The following table contains calculated values of the defect formation energy and maximum shift of a host atom for 14 nitrogen interstitials. The calculations were performed in UPET with PET-OMat-S.

```
crystal,crystal structure,defect,defect formation energy (eV),max. shift of a host atom (Å)
Cu,hcp,"N interstitial, cell of 37 atoms",1.6,0.12
Al2Cu,I4/mcm,"N interstitial, cell of 25 atoms",-1.4,0.17
TiNbC,P3m1,"N interstitial, cell of 28 atoms",-3.1,0.18
ZrHfCN,P4/mmm,"N interstitial, cell of 33 atoms",2.9,0.20
Hf2Ti2CN3,R3m,"N interstitial, cell of 33 atoms",3.0,0.21
Nb2CrB2,P4/mbm,"N interstitial, cell of 31 atoms",-0.8,0.21
CaAl2,cubic Laves,"N interstitial, cell of 25 atoms",-0.8,0.21
TiAl4Cu,I-4m2,"N interstitial, cell of 25 atoms",-0.4,0.22
SrGe2,CdI2 type,"N interstitial, cell of 28 atoms",0.4,0.30
Zr5HfN6,C2/m,"N interstitial, cell of 25 atoms",3.0,0.32
TaNbC2,R-3m,"N interstitial, cell of 33 atoms",3.6,0.55
AlGaInN3,P3m1,"N interstitial, cell of 37 atoms",3.1,0.60
ZrTiN2,R-3m,"N interstitial, cell of 29 atoms",3.6,0.63
AlN,P6_3/mmc,"N interstitial, cell of 49 atoms",7.3,0.71
```

- The largest maximum shift of a host atom in the table belongs to the N interstitial in AlN (0.71 Å). The smallest belongs to the N interstitial in Cu (0.12 Å).
- As a rule, though not without exceptions, the crystals with the higher defect formation energy are also those with the larger maximum shift of a host atom.
- One exception is the N interstitial in Cu, compared with the N interstitial in Nb2CrB2. Although the defect formation energy of the N interstitial in Cu is higher (1.6 eV against −0.8 eV), its maximum shift of a host atom (0.12 Å) is smaller than that of the N interstitial in Nb2CrB2 (0.21 Å).
- Averaged over the 3 crystals that contain copper, the maximum shift of a host atom is 0.17 Å. For the others, the average is 0.37 Å.

The defects are treated as neutral, and the energies are referenced to the pure elements as the source and sink of atoms.